### Data for crystals of three elements: calculated longitudinal speed of sound, Young's modulus, elastic constant C33 and Poisson's ratio

The following data cover 17 crystals of three elements. For each, the table gives the longitudinal speed of sound, Young's modulus, elastic constant C33 and Poisson's ratio, calculated with MACE-MPA-0 in MACE.

```
crystal   structure  longitudinal speed of sound (km/s)  Young's modulus (GPa)  C33 (GPa)  Poisson's ratio
MgHgS2        P-4m2                               3.949                     47         65            0.350
CuPbTe2      P4/mmm                               2.926                     42         72            0.338
MgHg3S4        P3m1                               3.364                     40         78            0.364
GaAl3As4       P3m1                               5.617                     88        155            0.316
ScZrAg6       P-6m2                               3.834                     84        168            0.335
Cr3FeS8         R-3                               6.543                    170        183            0.185
Hf2NiIr      P4/mmm                               3.655                     82        189            0.415
MnFeNi2       I-4m2                               5.807                    220        204            0.270
AuPO2          R-3m                               4.007                     71        242            0.376
Mn4CoP       P4/mcc                               5.696                    165        281            0.337
Mg4SnO5        R-3m                               6.845                    147        295            0.322
TiNb3Co8      P-4m2                               5.952                    184        297            0.358
AlInO3          R3m                               7.186                    217        305            0.297
Ti4NiRu5     P4/mmm                               6.219                    242        337            0.316
HfTiC2       P4/nmm                               7.441                    453        545            0.192
Hf3NbO8      P4/mmm                               6.438                    271        564            0.330
HfTaC2       P4/nmm                               6.867                    559        690            0.219
```

- As a rule, crystals with a higher elastic constant C33 also have a higher Young's modulus, though the tendency is not strict.
- One exception is AuPO2. Its elastic constant C33 is higher than that of GaAl3As4 (242 GPa against 155 GPa), yet its Young's modulus is lower (71 GPa against 88 GPa).
- Averaged over the 4 crystals that contain hafnium, the elastic constant C33 is 497 GPa, compared with 206 GPa for the rest.
- The highest elastic constant C33 in the table belongs to HfTaC2 (690 GPa). The lowest elastic constant C33 belongs to MgHgS2 (65 GPa).